Here are 8 point defects in crystals that contain nitrogen with their maximum gap near the Fermi level and maximum atomic spin moment. The values were calculated with r2SCAN, using Quantum ESPRESSO. For the crystal structures, a relaxation with another method, PBEsol, was done first.

| crystal | crystal structure | defect | max. gap near the Fermi level (eV) | max. spin moment of an atom (μB) |
|---|---|---|---|---|
| CsCSN | Pnma | B-doped, cell of 32 atoms | 3.56 | 0.301 |
| AlN | zinc blende | Cd-doped, cell of 32 atoms | 3.55 | 0.133 |
| Si3N4 | P6_3/m | Si vacancy, cell of 27 atoms | 3.30 | 0.693 |
| TiSiN2O | Cc | 16.7% Cl | 2.52 | 0.376 |
| ScAlN2 | P3m1 | Cu interstitial, cell of 37 atoms | 2.19 | 0.056 |
| NaNO2 | Imm2 | Zr-doped, cell of 32 atoms | 1.51 | 0.305 |
| Sc3AlN4 | Pm-3m | O interstitial, cell of 33 atoms | 0.53 | 0.378 |
| TiPN3 | Amm2 | P vacancy, cell of 29 atoms | 0.42 | 0.254 |

In this table the maximum atomic spin moment and the maximum gap near the Fermi level show no clear relation to each other. The maximum gap near the Fermi level is largest for B-doped CsCSN (3.56 eV) and smallest for the P vacancy in TiPN3 (0.42 eV). With a maximum atomic spin moment of 0.301 μB, B-doped CsCSN is very close to Zr-doped NaNO2 at 0.305 μB. Even so, the maximum gap near the Fermi level of B-doped CsCSN is 3.56 eV, clearly apart from the 1.51 eV of Zr-doped NaNO2.